This table holds the surface energy, work function and density of states near the Fermi level of 10 films with (100) faces. The numbers come from PBEsol calculations run in VASP.

```
crystal,crystal structure,film,surface energy (J/m²),work function (eV),DOS within 0.2 eV of the Fermi level (states/eV per atom)
ZrTa4C5(100),C2/m,13.7 Å,3.8,4.46,0.334
W3Mo2(100),C2/m,7.0 Å,3.7,4.23,0.857
NiPtMo(100),Imm2,4.0 Å,2.7,4.94,1.217
Al4Ni3Pt(100),Cmmm,14.6 Å,2.3,4.33,0.439
CoNiSi2(100),Pmn2_1,9.4 Å,2.3,4.77,0.424
HfTi2(100),C2/m,9.7 Å,1.8,4.32,1.447
TiNiSi2(100),Pmmn,9.6 Å,1.5,4.60,0.582
TiWO4(100),Pmma,3.9 Å,0.7,4.50,0.196
CdCoAs(100),P4/nmm,8.0 Å,0.7,4.44,0.612
AlPb(100),C2/m,15.8 Å,0.5,3.96,0.492
```

Of all crystals in the table, NiPtMo(100) has the largest work function (4.94 eV). AlPb(100) has the smallest work function (3.96 eV). Knowing the work function of a crystal in this table does not help you guess its surface energy.